The table lists the mean nearest-neighbour distance, band gap, ionisation energy and electron affinity of 6 sheets that contain oxygen, calculated with LDA in Quantum ESPRESSO.

```
crystal          form  mean nearest-neighbour distance (Å)  band gap (eV)  ionisation energy (eV)  electron affinity (eV)
HfO2         2 layers                                 2.08          4.829                   8.176                    3.35
ZrO2     single layer                                 2.09          4.514                   8.175                    3.66
PbO      single layer                                 2.29          2.721                   5.040                    2.32
GeO      single layer                                 2.05          2.046                   5.858                    3.81
CdPO3    single layer                                 1.70          1.651                   7.847                    6.20
PtO2         4 layers                                 2.01          1.388                   7.038                    5.65
```

Ordered by electron affinity, the crystals fall roughly into the reverse order of mean nearest-neighbour distance. Compared with HfO2, ZrO2 has a larger electron affinity (3.66 eV against 3.35 eV) but a larger mean nearest-neighbour distance (2.09 Å against 2.08 Å), contrary to the trend. The electron affinity ranges from 2.32 eV for PbO to 6.20 eV for CdPO3.